Calculated values of defect formation energy and maximum atomic spin moment are reported here for 9 point defects in crystals that contain chlorine. All calculations used PBE+D3(BJ) as implemented in VASP.

| crystal | crystal structure | defect | defect formation energy (eV) | max. spin moment of an atom (μB) |
|---|---|---|---|---|
| Nb2Br5Cl3 | Cm | Nb vacancy, cell of 29 atoms | 3.8 | 0.5 |
| BiTeCl | P6_3mc | Bi interstitial, −1% biaxial strain in the (0001) plane, cell of 25 atoms | 1.9 | 0.3 |
| MgZnCl4 | P2/m | Zn vacancy, cell of 23 atoms | 5.4 | 0.3 |
| Al2Se2BrCl | Pmm2 | Al vacancy (next to 2 Cl and 4 Se), −1.2% biaxial strain in the (001) plane, cell of 23 atoms | 3.5 | 0.2 |
| TiAsCl | P3m1 | As vacancy, +1% biaxial strain in the (0001) plane, cell of 26 atoms | 2.1 | 0.5 |
| ScCl3 | R-3 | Sc vacancy, +1.5% biaxial strain in the (0001) plane, cell of 31 atoms | 2.4 | 0.4 |
| HfNCl | R-3m | Hf vacancy, cell of 23 atoms | 12.2 | 0.3 |
| TiCl3 | P6_3/mcm | Ti vacancy, cell of 23 atoms | 2.5 | 0.0 |
| AlCl3 | C2/m | Cl vacancy (site 1 of 2), −1.5% biaxial strain in the (001) plane, cell of 31 atoms | 1.8 | 0.1 |

Sorting the entries by maximum atomic spin moment does not produce any clear trend in defect formation energy.

The energies below are for neutral defects and assume that atoms are exchanged with the pure elements.